## Crystals of space group P2_1/m: refractive index, density and maximum zone-centre phonon frequency without LO shift

This table holds calculated refractive index, density and maximum zone-centre phonon frequency without LO shift for 6 crystals of space group P2_1/m. The calculations used PBEsol as implemented in VASP 6.6.1.

| crystal | long-wavelength refractive index | density (g/cm³) | max. phonon at Γ, no LO shift (cm⁻¹) |
|---|---|---|---|
| NaHO | 1.6 | 2.1 | 3673 |
| KClO3 | 1.5 | 2.4 | 936 |
| KBrO3 | 1.6 | 3.0 | 795 |
| LaScO3 | 2.1 | 4.9 | 601 |
| LuScO3 | 2.2 | 7.5 | 677 |
| LaLuO3 | 2.1 | 8.6 | 555 |

For LaLuO3 the density is 8.6 g/cm³, the highest density listed. For NaHO it is 2.1 g/cm³, the lowest density listed. In most cases, the maximum zone-centre phonon frequency without LO shift is lower where the density is higher. One case against the trend: for LuScO3 the density is 7.5 g/cm³ and the maximum zone-centre phonon frequency without LO shift is 677 cm⁻¹, for LaScO3 the density is 4.9 g/cm³ and the maximum zone-centre phonon frequency without LO shift is 601 cm⁻¹. The higher density here comes with the higher maximum zone-centre phonon frequency without LO shift.